Table of density of states near the Fermi level and Fermi velocity for crystals that contain rhodium

Below are 13 crystals that contain rhodium with their density of states near the Fermi level and Fermi velocity. The values come from calculations with LDA, run in Elk. Relaxation of the structures was done earlier, with PBEsol. The column for mean atomic mass follows directly from each formula.

```
crystal   structure  DOS within 0.2 eV of the Fermi level (states/eV per atom)  mean Fermi velocity (×10⁵ m/s)  mean atomic mass (u)
PdRh         P4/mmm                                                      1.744                            3.62                104.66
PtRh           R-3m                                                      1.677                            4.37                149.00
RhRu        WC type                                                      1.074                            4.76                101.99
YRh       CsCl type                                                      0.532                            4.85                 95.91
TaRh3    Cu3Au type                                                      0.523                            5.40                122.42
Al2RhRu      P4/mmm                                                      0.416                            5.46                 64.49
AlRh      CsCl type                                                      0.273                            5.62                 64.95
Al2PtRh      P4/mmm                                                      0.397                            6.25                 87.99
RhRu           R-3m                                                      0.986                            6.39                101.99
Al2Rh        P4/mmm                                                      0.414                            7.28                 52.29
Li2InRh       F-43m                                                      0.354                            7.57                 57.90
Li2GaRh       F-43m                                                      0.331                            7.72                 46.63
MgAlRh2     Heusler                                                      0.280                            8.30                 64.28
```

The Fermi velocity is highest for MgAlRh2 (8.30 ×10⁵ m/s) and lowest for PdRh (3.62 ×10⁵ m/s). Crystals with a higher Fermi velocity mostly have a lower mean atomic mass. One exception is RhRu (R-3m). It has a higher Fermi velocity than Al2RhRu (6.39 ×10⁵ m/s against 5.46 ×10⁵ m/s), but a higher mean atomic mass (101.99 u against 64.49 u). TaRh3 and Al2RhRu have nearly the same Fermi velocity, 5.40 ×10⁵ m/s and 5.46 ×10⁵ m/s. Their mean atomic mass differs clearly: 122.42 u against 64.49 u.